Listed here are 10 point defects in crystals that contain oxygen together with their substitution energy, distance to the site's neighbours and change in volume per atom, as calculated in Quantum ESPRESSO at the PBEsol level.

```
crystal    crystal structure                                                               defect  substitution energy (eV)  mean distance to neighbours (Å)  change in volume (%)
BaSrTi2O6               I4mm                                           Fe-doped, cell of 30 atoms                      6.35                             1.91                  -2.3
TiO2                      C2                                            N-doped, cell of 24 atoms                      5.43                             1.89                   1.6
ZnCdSiO4          I2_12_12_1                                            P-doped, cell of 28 atoms                      5.14                             2.21                   4.4
MgZnO2                Pmn2_1    Ag-doped, +1% biaxial strain in the (001) plane, cell of 32 atoms                      3.95                             2.20                   1.7
Na2Mn3O7                 P-1                                            H-doped, cell of 24 atoms                      3.58                             2.01                   0.2
CdO                rock salt                                           Br-doped, cell of 32 atoms                      2.48                             2.62                   5.2
NbPO5                 P4/nmm                                            V-doped, cell of 28 atoms                      1.98                             1.83                  -1.3
HfGeO4                  Cmmm  Ga-doped, −0.8% biaxial strain in the (010) plane, cell of 24 atoms                      1.25                             1.99                   0.3
ZnHgO2                  P3m1                                            S-doped, cell of 36 atoms                      0.82                             2.34                   3.0
InCuO2                  R-3m                                            F-doped, cell of 28 atoms                      0.29                             1.88                   2.2
```

There is a broad tendency for the change in volume per atom and the distance to the site's neighbours to rise together, with some exceptions. F-doped InCuO2 and H-doped Na2Mn3O7 run against this trend. The change in volume per atom of F-doped InCuO2 is larger (2.2 % versus 0.2 %), while its distance to the site's neighbours is smaller (1.88 Å versus 2.01 Å). Averaged over the 3 crystals that contain zinc, the distance to the site's neighbours is 2.25 Å, compared with 2.02 Å for the others. The distance to the site's neighbours ranges from 1.83 Å for V-doped NbPO5 to 2.62 Å for Br-doped CdO. Defect energies are given for neutral defects, with atoms exchanged with the pure elements.